## Ionisation energy, surface energy and band gap of films with (100) faces that contain bromine

Below are the calculated ionisation energy, surface energy and band gap of 8 films with (100) faces that contain bromine. The calculations used PBEsol as implemented in VASP 6.6.1.

```
crystal,crystal structure,film,ionisation energy (eV),surface energy (J/m²),band gap (eV)
CsSrBr3(100),Pnma,16.8 Å,6.64,0.22,4.117
Cs5Br4Cl(100),I4/m,11.3 Å,5.46,0.13,4.096
PbHBrO(100),Pnma,10.9 Å,6.54,0.33,2.733
LiCuBr2(100),Pmn2_1,4.0 Å,5.37,0.14,2.564
CsPbBr3(100),I4/mcm,8.1 Å,6.05,0.12,2.546
PbBr2(100),rutile,17.6 Å,6.56,0.14,2.510
Cs2SnBrCl5(100),I4mm,14.8 Å,7.00,0.09,2.340
Cd3Br4F2(100),I4/mmm,7.9 Å,7.14,0.10,2.327
```

In most pairs of crystals, the one with the larger band gap also has the higher surface energy. A departure from this pattern is seen for Cs5Br4Cl(100) and LiCuBr2(100). Their band gaps are 4.096 eV and 2.564 eV, so Cs5Br4Cl(100) has the larger band gap, but the surface energies are 0.13 J/m² and 0.14 J/m², so the surface energy of Cs5Br4Cl(100) is lower. Among these crystals, PbHBrO(100) has the highest surface energy, 0.33 J/m², and Cs2SnBrCl5(100) has the lowest, 0.09 J/m².